Crystals that contain selenium: maximum zone-centre phonon frequency without LO shift and density

Using MACE with MACE-MPA-0, we computed the maximum zone-centre phonon frequency without LO shift and density of 14 crystals that contain selenium. The table gives the values. The mean atomic mass in the table was taken from the formula, not calculated.

```
crystal      structure  mean atomic mass (u)  max. phonon at Γ, no LO shift (cm⁻¹)  density (g/cm³)
Ba4Te3Se         Pm-3m                126.39                                   101              4.9
CdPb6Te5Se2        R3m                153.68                                   135              5.9
HgPbSe2           P3m1                141.43                                   136              6.5
HgPb3Se4          R-3m                142.26                                   155              8.3
Mg2ZnCdSe4        P4mm                 67.79                                   227              5.3
MgCdSn8Se10       P3m1                 93.81                                   240              4.7
TaVSe5            I4mm                 89.54                                   278              4.0
Mg2ZnSe2S        I-4m2                 50.67                                   316              3.4
ZnSiSe3            R3c                 66.08                                   329              5.1
CaSe4S            Cmcm                 64.67                                   330              3.5
Nb2SeS           P-6m2                 74.21                                   334              7.4
Si2GeSnSe8          P3                 73.27                                   341              3.1
MgZn4SeS4          R3m                 49.30                                   360              3.8
Li2SeO4           Cmcm                 22.41                                   820              3.2
```

The highest maximum zone-centre phonon frequency without LO shift in the table was found for Li2SeO4, at 820 cm⁻¹. The lowest maximum zone-centre phonon frequency without LO shift was that of Ba4Te3Se, at 101 cm⁻¹. Crystals with a higher maximum zone-centre phonon frequency without LO shift mostly had a lower mean atomic mass, though not in every case. An exception to this was found in Si2GeSnSe8 compared with Mg2ZnSe2S: 341 cm⁻¹ against 316 cm⁻¹ for the maximum zone-centre phonon frequency without LO shift, which is higher for Si2GeSnSe8, but 73.27 u against 50.67 u for the mean atomic mass, which is higher for Si2GeSnSe8. We split the table into the 3 crystals that contain lead and the rest. Their mean maximum zone-centre phonon frequencies without LO shift were 142 cm⁻¹ and 334 cm⁻¹.